Calculated maximum atomic spin moment and Fermi velocity of crystals that contain cobalt

Calculated values of the maximum atomic spin moment and Fermi velocity are presented for 11 crystals that contain cobalt. The calculations were carried out with FLEUR at the PBE level. Structural relaxation was carried out beforehand at the PBEsol level. The mean atomic mass is not a calculated quantity but follows directly from the chemical formula.

| crystal | structure | max. spin moment of an atom (μB) | mean atomic mass (u) | mean Fermi velocity (×10⁵ m/s) |
|---|---|---|---|---|
| CoAg2Sn | Heusler | 1.46 | 98.3 | 2.868 |
| CoRu | Cmmm | 1.65 | 80.0 | 3.417 |
| CoCu3 | P4/mmm | 1.66 | 62.4 | 3.774 |
| CoNi2Rh | C2/m | 1.70 | 69.8 | 2.956 |
| Co3Ir | Pmm2 | 1.75 | 92.3 | 2.688 |
| Co2PtRh | R-3m | 1.90 | 104.0 | 3.374 |
| CoPd | WC type | 1.98 | 82.7 | 3.405 |
| MnCo | CsCl type | 2.67 | 56.9 | 3.037 |
| Fe2CoPt | Pmmm | 2.70 | 91.4 | 2.998 |
| MnAlCoNi | P4mm | 3.09 | 49.9 | 3.712 |
| MnCoTe2 | P-3m1 | 3.28 | 92.3 | 3.322 |

For the crystals listed, knowledge of the mean atomic mass gives little indication of the maximum atomic spin moment. Values of the maximum atomic spin moment range from 1.46 μB for CoAg2Sn to 3.28 μB for MnCoTe2. Among the 3 crystals that contain manganese, the mean maximum atomic spin moment is 3.01 μB. The remaining crystals have a mean of 1.85 μB. Co3Ir and Fe2CoPt have nearly the same mean atomic mass (92.3 u and 91.4 u) but clearly different values of the maximum atomic spin moment (1.75 μB and 2.70 μB).